## The density of states near the Fermi level, net spin moment per atom and mean nearest-neighbour distance of crystals of space group P-6m2

VASP was used to compute the density of states near the Fermi level, net spin moment per atom and mean nearest-neighbour distance of 6 crystals of space group P-6m2 with PBE+D3(BJ). The table collects the results. One column needs no calculation. The mean atomic mass comes straight from the formula.

```
crystal    DOS within 0.2 eV of the Fermi level (states/eV per atom)  net moment per atom (μB)  mean atomic mass (u)  mean nearest-neighbour distance (Å)
GaCuS2                                                           0.3                     0.119                 49.35                                2.258
VBiTe4                                                           0.6                     0.139                128.39                                2.929
VInSe2S2                                                         0.6                     0.103                 64.64                                2.563
VWS4                                                             0.3                     0.127                 60.50                                2.374
TaMnS4                                                           0.7                     0.190                 60.69                                2.372
ReWTe2Se2                                                        0.5                     0.000                130.53                                2.629
```

There is a clear trend. A larger mean nearest-neighbour distance tends to come with a higher mean atomic mass. A few crystals may break it. The tendency does not hold for VBiTe4 and ReWTe2Se2. With 2.929 Å against 2.629 Å, VBiTe4 has the larger mean nearest-neighbour distance, but with 128.39 u against 130.53 u, its mean atomic mass is lower.